The following table gives the band gaps of 9 crystals of space group P-4m2. The values are results of LDA (VWN) calculations carried out in FLEUR. Geometries were taken from a prior relaxation with PBE. Mean atomic masses were obtained from the formulae rather than computed.

| crystal | mean atomic mass (u) | band gap (eV) |
|---|---|---|
| YTaO4 | 55.6 | 2.279 |
| GaAlP2 | 39.7 | 1.486 |
| GeSiC2 | 31.2 | 1.459 |
| MgZnTe2 | 86.2 | 1.270 |
| CdZnS2 | 60.5 | 1.097 |
| GaAlAs2 | 61.6 | 0.647 |
| ScInCdC2 | 59.2 | 0.293 |
| GaAlSb2 | 85.1 | 0.169 |
| HgZnTe2 | 130.3 | 0.000 |

- Of the crystals in the table, YTaO4 has the largest band gap, at 2.279 eV, and HgZnTe2 the smallest, at 0.000 eV.
- On the whole, the band gap is smaller where the mean atomic mass is higher.
- MgZnTe2 and ScInCdC2 do not fit the pattern. With 86.2 u, MgZnTe2 has a higher mean atomic mass than ScInCdC2 with 59.2 u, yet the band gap of MgZnTe2 (1.270 eV) is larger than that of ScInCdC2 (0.293 eV).
- Replacing one element by the next member down its group lowers the band gap each time (GaAlP2 1.486 eV, GaAlAs2 0.647 eV, GaAlSb2 0.169 eV).